### The substitution energy, distance to the site's neighbours and density of states near the Fermi level of point defects in crystals that contain ruthenium

Here we collect the substitution energy, distance to the site's neighbours and density of states near the Fermi level of 11 point defects in crystals that contain ruthenium. Every value was calculated with r2SCAN, using the unnamed plane-wave code.

| crystal | crystal structure | defect | substitution energy (eV) | mean distance to neighbours (Å) | DOS within 0.4 eV of the Fermi level (states/eV per atom) |
|---|---|---|---|---|---|
| NbRu3 | Cu3Au type | Ta-doped, cell of 32 atoms | −0.21 | 2.735 | 1.054 |
| Rh2Ru5 | C2/m | Au-doped, cell of 35 atoms | 0.74 | 2.744 | 1.025 |
| Ru | fcc | Zn-doped, cell of 27 atoms | −0.08 | 2.724 | 0.970 |
| Hf3Ru2 | P6_3/m | Fe-doped, cell of 30 atoms | 0.39 | 2.202 | 0.735 |
| YRu3B2 | Cmmm | Zr-doped, −1.6% biaxial strain in the (10-10) plane, cell of 36 atoms | −0.12 | 3.118 | 0.593 |
| CaRu4Sn6 | I-42m | Bi-doped, cell of 33 atoms | 0.25 | 2.709 | 0.569 |
| CaRuO3 | P6_322 | Na-doped, cell of 30 atoms | 3.51 | 2.408 | 0.554 |
| BaRuO3 | R-3m | N-doped, cell of 30 atoms | 2.34 | 1.786 | 0.493 |
| Al3Ru2 | I4/mmm | In-doped, cell of 45 atoms | 1.96 | 2.826 | 0.287 |
| Ru2B3 | P6_3/mmc | Ni-doped, cell of 40 atoms | 1.54 | 2.133 | 0.219 |
| RuWO4 | P-42_1m | P-doped, cell of 24 atoms | 4.06 | 2.126 | 0.209 |

Looking down the density of states near the Fermi level column, the largest value belongs to Ta-doped NbRu3 (1.054 states/eV per atom) and the smallest to P-doped RuWO4 (0.209 states/eV per atom). A higher substitution energy mostly goes with a lower density of states near the Fermi level in this table, although the trend is not strict. Not all crystals follow this pattern. The substitution energy is higher for Au-doped Rh2Ru5 (0.74 eV) than for Zr-doped YRu3B2 (−0.12 eV), whereas the density of states near the Fermi level of Au-doped Rh2Ru5 (1.025 states/eV per atom) is higher than that of Zr-doped YRu3B2 (0.593 states/eV per atom). Each defect is neutral, and its energy assumes that atoms are exchanged with the pure elements.